For 11 crystals that contain bismuth, the elastic constant C13, maximum zone-centre phonon frequency without LO shift and Poisson's ratio were calculated with SevenNet-0. The calculations were run in SevenNet 0.13.0, and the results are collected in the table.

```
crystal             C13 (GPa)  max. phonon at Γ, no LO shift (cm⁻¹)  Poisson's ratio
LaAl2BiO6 (P4/mmm)     138.78                                680.41           0.2686
GaInBi2O6 (P-6m2)      118.72                                595.36           0.3743
AlInBiSb (R3m)          25.94                                253.63           0.3541
InNi2CuBi (P3m1)        63.11                                208.42           0.4005
Na6BiP (P-6m2)           8.48                                188.67           0.3405
HoPtBi (P4_2/mmc)       76.29                                134.83           0.3934
Sr2ScBiO6 (P4/mmm)      51.98                                642.41           0.3038
InNi2AgBi (P3m1)        67.17                                169.08           0.3966
Li3LaBiP (P3m1)         31.89                                352.15           0.3055
MgHgBi (P4/nmm)         37.78                                190.43           0.4319
GaBiO3 (P6_3/mmc)      133.99                                620.72           0.3657
```

Of all crystals in the table, LaAl2BiO6 has the lowest Poisson's ratio (0.2686) and MgHgBi the highest (0.4319). When the crystals are compared by Poisson's ratio, those with the higher values are mostly found to have a lower maximum zone-centre phonon frequency without LO shift. This does not hold for every pair. GaInBi2O6 has a higher Poisson's ratio than Na6BiP (0.3743 against 0.3405), but a higher maximum zone-centre phonon frequency without LO shift (595.36 cm⁻¹ against 188.67 cm⁻¹). Among the listed crystals, 4 contain oxygen. Their mean Poisson's ratio is 0.3281, against 0.3746 for the others. Sr2ScBiO6 and Li3LaBiP are almost alike in Poisson's ratio (0.3038, 0.3055) but clearly apart in maximum zone-centre phonon frequency without LO shift (642.41 cm⁻¹, 352.15 cm⁻¹).